Table of density of states near the Fermi level and formation energy for crystals that contain copper

The table below lists the density of states near the Fermi level and formation energy I have calculated so far for 11 crystals that contain copper, using PBE in Quantum ESPRESSO 7.5.

```
crystal	structure	DOS within 0.2 eV of the Fermi level (states/eV per atom)	formation energy (eV/atom)
NiCuRu	P3m1	1.2	0.166
CoCu2Pt	P2/m	1.0	0.003
La2CdCu2	Cmmm	0.9	-0.275
Al2Cu3Ir3	R-3m	0.7	-0.134
TiCoCu2	Pmmm	0.6	-0.015
CuCl2	P2_1/c	0.6	-0.472
RbVCuN2	P-4m2	0.4	-0.231
Al6CuIr	P-6m2	0.3	-0.291
Cu2Ag3PdSn2	Pm	0.3	-0.052
GaCu3	P6_3/mmc	0.3	-0.098
GaCu2Ag4Si	R-3m	0.3	0.123
```

As far as these results go, there is no clear link between density of states near the Fermi level and formation energy.